Listed below are the ionisation energy, mean nearest-neighbour distance and surface energy of 9 films that contain oxygen, as calculated with r2SCAN using VASP.

\begin{tabular}{lrrrrr}
\hline
crystal & crystal structure & film & ionisation energy (eV) & mean nearest-neighbour distance (Å) & surface energy (J/m²) \\
\hline
KMgNiIO6(11-20) & P312 & 10.4 Å & 6.03 & 1.95 & 0.96 \\
PaYO4(110) & I4\_1/amd & 3.8 Å & 5.58 & 2.15 & 1.21 \\
GeSe2O6(010) & P2\_1/c & 7.0 Å & 7.78 & 1.73 & 0.81 \\
Na2SeO4(010) & Fddd & 12.9 Å & 7.36 & 1.84 & 0.44 \\
TaNO(100) & P2\_1/c & 4.9 Å & 6.88 & 1.95 & 1.34 \\
La2SO2(11-20) & P-3m1 & 6.0 Å & 4.13 & 2.44 & 1.03 \\
ZrO2(100) & P4\_2/nmc & 9.0 Å & 5.34 & 2.06 & 1.62 \\
LuYO3(11-20) & P3m1 & 5.5 Å & 3.98 & 2.13 & 1.74 \\
BaO(001) & rock salt & 8.2 Å & 3.19 & 2.69 & 0.43 \\
\hline
\end{tabular}

The surface energy ranges from 0.43 J/m² for BaO(001) to 1.74 J/m² for LuYO3(11-20). Within this set, the ionisation energies and surface energies show no evident correlation.